The table below lists the mean nearest-neighbour distance and band gap of 8 crystals that contain calcium, all of which were calculated with PBE in SIESTA 5.4.2.

```
crystal           structure  mean nearest-neighbour distance (Å)  band gap (eV)
Ca3Mg                 Fm-3m                               3.5808           0.00
CaTiO3     cubic perovskite                               2.1055           1.83
Ca4SnPbO8              P2/m                               2.2361           1.73
Ca2TiPtO6              C2/m                               2.0702           1.13
Ca5Si3               I4/mcm                               2.9286           0.00
CaZn2Sb2              P-3m1                               2.8132           0.00
CaTi4S8                R-3m                               2.4700           0.00
CaTaBiO6              F-43m                               2.0868           0.15
```

In most cases, the crystals with a larger mean nearest-neighbour distance are the ones whose band gap is smaller, so the two properties tend to change in opposite directions. When CaTiO3 and Ca2TiPtO6 are compared, the tendency is reversed: CaTiO3 has the larger mean nearest-neighbour distance, 2.1055 Å against 2.0702 Å, yet its band gap is larger, 1.83 eV against 1.13 eV.

Taking only the 4 crystals that contain oxygen, the mean band gap is 1.21 eV, while for the remaining crystals it is 0.00 eV. A useful comparison is between CaTiO3 and CaTaBiO6: their mean nearest-neighbour distance is very similar at 2.1055 Å and 2.0868 Å, while their band gap is clearly different at 1.83 eV and 0.15 eV.